Using the unnamed code with PBEsol, we computed the c-axis phonon-limited resistivity at 300 K, longitudinal speed of sound and electron–phonon coupling constant of 12 crystals of space group P4mm. The table gives the values.

| crystal | c-axis phonon-limited resistivity at 300 K (μΩ cm) | longitudinal speed of sound (km/s) | electron–phonon coupling λ |
|---|---|---|---|
| TiTaAlW | 53 | 5.01 | 0.5 |
| CuAgIrRu | 13 | 5.06 | 0.2 |
| TaW2Mo | 4 | 5.21 | 0.2 |
| TiWGe2 | 48 | 5.39 | 0.5 |
| Al3NiPtRh | 13 | 5.54 | 0.4 |
| CoCu2Mo | 31 | 5.75 | 0.4 |
| Al3NiRhIr | 15 | 5.90 | 0.4 |
| TiWSi2Ge2 | 24 | 6.45 | 0.3 |
| W2Si3Ge | 10 | 6.65 | 0.1 |
| Al3NiRhRu | 8 | 6.84 | 0.2 |
| VWSi3Ge | 41 | 7.14 | 0.2 |
| HfTi3CN3 | 38 | 8.26 | 0.7 |

The highest longitudinal speed of sound in the table was found for HfTi3CN3, at 8.26 km/s. The lowest longitudinal speed of sound was that of TiTaAlW, at 5.01 km/s. In this table, the longitudinal speed of sound and the electron–phonon coupling constant showed no clear relation to each other.